Here are 7 point defects in crystals that contain tin. For each one we give the maximum shift of a host atom and defect formation energy, calculated with PET-OMat-S in UPET.

```
crystal,crystal structure,defect,max. shift of a host atom (Å),defect formation energy (eV)
Si4SnC5,Cm,"C-on-Si antisite (site 1 of 4), cell of 30 atoms",0.245,3.75
Ti5Sn3,P6_3/mcm,"Ti vacancy (15-fold site), cell of 31 atoms",0.317,1.12
SnPbTe2,P4/nmm,"Pb-on-Te antisite (next to 5 Pb and 1 Sn), cell of 32 atoms",0.091,1.90
SnAs,rock salt,"As-on-Sn antisite, cell of 32 atoms",0.062,0.43
KInSn,half-Heusler,"K-on-In antisite, cell of 24 atoms",0.161,1.19
Ge7Sn,P3m1,"Sn vacancy, cell of 31 atoms",0.543,1.87
AuSn,NiAs type,"Au vacancy, cell of 31 atoms",0.197,0.36
```

The largest maximum shift of a host atom belongs to the Sn vacancy in Ge7Sn (0.543 Å). The smallest maximum shift of a host atom belongs to the As-on-Sn antisite in SnAs (0.062 Å). In this table, the maximum shift of a host atom and the defect formation energy show no clear relation.